For 20 crystals that contain strontium, the mean nearest-neighbour distance, formation energy and density come from calculations with SevenNet-0 in SevenNet 0.13.0. The table collects them. The mean atomic mass is not a result of the calculations. It follows from the formula.

| crystal | structure | mean nearest-neighbour distance (Å) | formation energy (eV/atom) | mean atomic mass (u) | density (g/cm³) |
|---|---|---|---|---|---|
| Sr2SiN2Cl2 | C2/m | 2.29 | -1.386 | 43.2 | 3.11 |
| Rb2SrCaBr6 | P2_1/c | 3.06 | -2.095 | 77.8 | 3.38 |
| SrCO3 | Pnma | 1.56 | -2.342 | 29.5 | 3.63 |
| Sr2NCl | R-3m | 2.77 | -1.478 | 56.2 | 3.95 |
| Sr6TeCN2 | P4/mmm | 2.75 | -0.365 | 69.3 | 4.34 |
| SrEuS2 | P4/mmm | 3.00 | -2.142 | 75.9 | 4.67 |
| Sr4Ti3O10 | I4/mmm | 2.12 | -3.149 | 38.5 | 4.93 |
| Sr3ZrTi2O9 | P4/mmm | 2.15 | -3.174 | 39.6 | 4.99 |
| Sr2CuO3 | Immm | 2.15 | -2.115 | 47.8 | 5.32 |
| Sr2ZnCu2S2O2 | I4/mmm | 2.33 | -1.459 | 51.5 | 5.34 |
| BaSrZrTiO6 | F-43m | 2.18 | -3.197 | 46.0 | 5.52 |
| SrPbF4 | R-3m | 2.54 | -3.146 | 61.8 | 5.92 |
| SrRuO3 | Imma | 2.11 | -1.800 | 47.3 | 6.25 |
| SrRuO3 | Cmcm | 2.13 | -1.768 | 47.3 | 6.28 |
| BaSrNb6O12 | R3m | 2.12 | -2.174 | 48.7 | 6.36 |
| Ba3SrBi2O9 | P-3m1 | 2.32 | -2.013 | 70.8 | 6.71 |
| Ba3SrZr2Hf2O12 | I4mm | 2.27 | -3.336 | 61.6 | 6.83 |
| Sr3Hf2SnO9 | P-3m1 | 2.23 | -3.022 | 58.8 | 6.93 |
| SrNb2PbO6 | P4/mmm | 2.20 | -2.389 | 57.7 | 6.98 |
| BaSrHf2O6 | I-42m | 2.23 | -3.414 | 67.8 | 7.82 |

The mean nearest-neighbour distance ranges from 1.56 Å for SrCO3 to 3.06 Å for Rb2SrCaBr6. As a tendency, the mean atomic mass is higher in crystals whose mean nearest-neighbour distance is larger. Compare Sr2SiN2Cl2 with BaSrNb6O12. The mean nearest-neighbour distance is 2.29 Å for Sr2SiN2Cl2 and 2.12 Å for BaSrNb6O12. The mean atomic mass is 43.2 u for Sr2SiN2Cl2 and 48.7 u for BaSrNb6O12, so it is lower for the crystal with the larger mean nearest-neighbour distance. With almost equal mean nearest-neighbour distances (2.29 Å and 2.32 Å), Sr2SiN2Cl2 and Ba3SrBi2O9 still differ clearly in mean atomic mass: 43.2 u against 70.8 u.